For 12 crystals of two elements we calculated the minimum direct gaps with DSH in VASP, and the results are in the table below. These calculations start from structures that had already been relaxed with HSE06. Unlike the other columns, the mean atomic mass needs no calculation beyond the formula.

```
crystal    structure  mean atomic mass (u)  minimum direct gap (eV)
ZnS           P6_3mc                 48.72                    3.827
CdTe        wurtzite                120.00                    1.696
MgTe        P4_2/mnm                 75.95                    3.790
MgS         P4_2/mnm                 28.18                    5.456
SiC      zinc blende                 20.05                    6.014
ZrO2        P4_2/nmc                 41.07                    6.655
AlSb     zinc blende                 74.37                    2.323
MgSe        P4_2/mnm                 51.64                    4.425
In2O3           R-3c                 55.53                    3.533
SiO2        P6_3/mmc                 20.03                   10.559
SiO2          C222_1                 20.03                   10.638
SiC             P3m1                 20.05                    4.679
```

The largest minimum direct gap in the table belongs to SiO2 (C222_1) (10.638 eV), the smallest minimum direct gap to CdTe (1.696 eV). On the whole, the mean atomic mass and the minimum direct gap move in opposite directions: a higher mean atomic mass tends to come with a smaller minimum direct gap. ZrO2 and SiC (P3m1) do not follow this. The mean atomic mass of ZrO2 is higher (41.07 u versus 20.05 u), but its minimum direct gap of 6.655 eV is larger than the 4.679 eV of SiC (P3m1).